Calculated values, AM05 in VASP 6.6.1: band gaps for 9 crystals of space group Cm that contain antimony, one row per crystal. All geometries come from an earlier relaxation with PBE. The mean atomic mass is fixed by the formula, so it is not part of the calculated results.

| crystal | mean atomic mass (u) | band gap (eV) |
|---|---|---|
| Ge2BiSbTe5 | 124 | 0.35 |
| InGe2SbTe5 | 113 | 0.27 |
| Al2Ga2InSbAs4 | 73 | 0.27 |
| Al2Ga2InSb5 | 92 | 0.23 |
| Al2Ga2InSb2As3 | 78 | 0.22 |
| AlGa4Sb3AsP | 78 | 0.18 |
| GaIn3Sb4 | 113 | 0.00 |
| AlIn3Sb2As2 | 96 | 0.00 |
| GaIn3Sb2As2 | 101 | 0.00 |

In these crystals the mean atomic mass and the band gap look unrelated.